Calculations with r2SCAN in the unnamed plane-wave code provide the minimum direct gap, formation energy and mean nearest-neighbour distance of 20 crystals of 5 elements, which are given in the table below.

| crystal | structure | minimum direct gap (eV) | formation energy (eV/atom) | mean nearest-neighbour distance (Å) |
|---|---|---|---|---|
| BaSrZrHfO6 | F-43m | 4.021 | -3.6006 | 2.249 |
| BaSrZrHfO6 | P4/nmm | 3.946 | -3.6002 | 2.249 |
| BaSrZrSnO6 | Pmmm | 4.435 | -3.0303 | 2.229 |
| KLiTaNbO6 | R3 | 3.297 | -2.7997 | 1.995 |
| LaTaSiGeO8 | I-4m2 | 3.804 | -2.7913 | 1.783 |
| CaTi2PbSO5 | Amm2 | 2.160 | -2.6932 | 2.014 |
| RbSrCO3F | P-6m2 | 4.773 | -2.6237 | 1.847 |
| LiNbAgSbO6 | R3 | 2.241 | -1.9210 | 2.012 |
| BaSrCa2Sb2O | I4mm | 1.003 | -1.8966 | 2.807 |
| LiNbSbHO6 | R3 | 3.633 | -1.8842 | 1.745 |
| YSc8AlGa2N12 | C2/m | 0.880 | -1.7028 | 2.180 |
| K2Ag2SiGeO6 | C2 | 1.814 | -1.6753 | 1.939 |
| Sr2ZnCu2S2O2 | I4/mmm | 1.554 | -1.6612 | 2.310 |
| LaAgPbTeO6 | F-43m | 0.871 | -1.5273 | 2.150 |
| Sc3Al3Ga5BN12 | P31m | 2.747 | -1.1067 | 1.874 |
| Na12CuAgHg2O8 | Amm2 | 0.725 | -1.0984 | 2.173 |
| In2Tl2IBr2Cl | P4mm | 1.818 | -0.8922 | 3.272 |
| SnH5CI3N2 | Amm2 | 0.997 | -0.4261 | 1.699 |
| CdAg2GeSe2S2 | Fmm2 | 0.536 | -0.4061 | 2.392 |
| Al2B4Sb2As3P | Cm | 0.745 | -0.0092 | 2.176 |

In general, a larger minimum direct gap goes together with a lower formation energy. Not every pair follows this pattern. For Sc3Al3Ga5BN12 the minimum direct gap is 2.747 eV and for BaSrCa2Sb2O it is 1.003 eV, so Sc3Al3Ga5BN12 has the larger minimum direct gap, yet the formation energy of Sc3Al3Ga5BN12, -1.1067 eV/atom, is higher than the -1.8966 eV/atom of BaSrCa2Sb2O. The minimum direct gap of BaSrCa2Sb2O, 1.003 eV, lies close to that of SnH5CI3N2, 0.997 eV. The formation energy, however, is -1.8966 eV/atom for BaSrCa2Sb2O and -0.4261 eV/atom for SnH5CI3N2. Of the crystals in the table, 3 contain zirconium. Their mean minimum direct gap is 4.134 eV, and that of the others 1.976 eV.